## Mean nearest-neighbour distance and density of states near the Fermi level in single layers

I calculated the mean nearest-neighbour distance and density of states near the Fermi level of 8 single layers with PBE in SIESTA, and the table below lists the results.

| crystal | mean nearest-neighbour distance (Å) | DOS within 0.2 eV of the Fermi level (states/eV per atom) |
|---|---|---|
| LaCBr | 2.31 | 0.34 |
| Re2Se3S | 2.48 | 0.28 |
| TiTeS | 2.55 | 0.40 |
| NbTeS | 2.60 | 0.88 |
| ZrPbSe2S2 | 2.64 | 0.25 |
| PdBr2 | 2.67 | 2.33 |
| AuSb | 2.77 | 0.84 |
| InGeBiTe4 | 2.99 | 0.29 |

In this set the density of states near the Fermi level is lowest for ZrPbSe2S2 (0.25 states/eV per atom) and highest for PdBr2 (2.33 states/eV per atom). As far as I can tell, the density of states near the Fermi level and the mean nearest-neighbour distance vary independently in this table.